For 14 crystals of space group Cm, the minimum direct gap and volume per atom were calculated with r2SCAN+D3(BJ) in VASP 6.6.1, and the results are collected below.

```
crystal,minimum direct gap (eV),volume per atom (Å³)
NaZr2HO5,3.7,12.7
NaHf2HO5,3.5,12.4
AlB4P2N3,2.0,12.6
W2Mo2Se5S3,1.4,19.5
Mo2TeSe2S,0.8,20.9
Zr2Se3S,0.8,24.9
Zr2HfSnSe8,0.7,25.8
NaTi2HO5,0.7,11.1
AlIn2SbAs2,0.6,28.1
Zr4Se5S3,0.5,24.4
In4Bi2Te8Se,0.5,32.1
BiSbSe3,0.4,28.1
BiSb5Te7Se2,0.3,32.0
BiSb3Te3S3,0.3,29.2
```

At 32.1 Å³, the volume per atom of In4Bi2Te8Se is the largest in the table. At the other end stands NaTi2HO5, whose volume per atom of 11.1 Å³ is the smallest. Crystals with a larger volume per atom tend to have a smaller minimum direct gap. W2Mo2Se5S3 and NaTi2HO5 provide a counterexample. The volume per atom of W2Mo2Se5S3 is larger (19.5 Å³ against 11.1 Å³), but the minimum direct gap of W2Mo2Se5S3 is larger (1.4 eV against 0.7 eV). The comparison of NaZr2HO5 with AlB4P2N3 shows that a similar volume per atom (12.7 Å³ and 12.6 Å³) does not imply a similar minimum direct gap (3.7 eV and 2.0 eV). The series NaTi2HO5 11.1 Å³, NaZr2HO5 12.7 Å³, NaHf2HO5 12.4 Å³ changes only one element, each time for the next one down the group, but the volume per atom goes up at some steps and down at others. Averaged over the 3 crystals that contain sodium, the volume per atom comes to 12.1 Å³. For the remaining crystals the mean is 25.2 Å³.